Using the unnamed code with r2SCAN+D3(BJ)-ATM, Poisson's ratio, longitudinal speed of sound and transverse speed of sound were computed for 10 crystals that contain magnesium, and these values make up the table below. Mean atomic masses need no calculation of this kind, since they follow from the formula.

```
crystal        structure  Poisson's ratio  longitudinal speed of sound (km/s)  transverse speed of sound (km/s)  mean atomic mass (u)
MgCdSeS             P3m1             0.36                                 4.4                             2.053                    62
Mg3ZnCd2Se3S3       P31m             0.35                                 4.6                             2.200                    58
Mg3Zn2CdSe3S3       P31m             0.34                                 4.8                             2.353                    54
MgZn3Cd2O6          P31m             0.39                                 5.5                             2.333                    45
MgZn3Sn2O8          R-3m             0.35                                 6.4                             3.082                    42
MgZnSnO4            Imma             0.34                                 6.6                             3.310                    39
Mg2Zn3CdO6          P31m             0.37                                 6.1                             2.782                    38
Mg3ZnSn2O8          R-3m             0.32                                 6.9                             3.566                    36
Mg2SnO4           spinel             0.30                                 7.3                             3.855                    33
MgZnAl4O8          F-43m             0.28                                 9.3                             5.144                    23
```

Of all entries, MgZn3Cd2O6 shows the highest Poisson's ratio (0.39), while MgZnAl4O8 shows the lowest (0.28). If the rows are compared pairwise, the one with the higher transverse speed of sound usually has the lower Poisson's ratio. Compare Mg2Zn3CdO6 with Mg3ZnCd2Se3S3. With 2.782 km/s against 2.200 km/s, Mg2Zn3CdO6 has the higher transverse speed of sound, and still its Poisson's ratio is higher: 0.37 against 0.35. Another exception appears with MgZn3Cd2O6 and MgCdSeS: MgZn3Cd2O6 has the higher transverse speed of sound (2.333 km/s against 2.053 km/s), yet its Poisson's ratio is higher than that of MgCdSeS (0.39 against 0.36). Among the crystals, 5 contain cadmium. Their mean Poisson's ratio is 0.36, while that of the others is 0.32.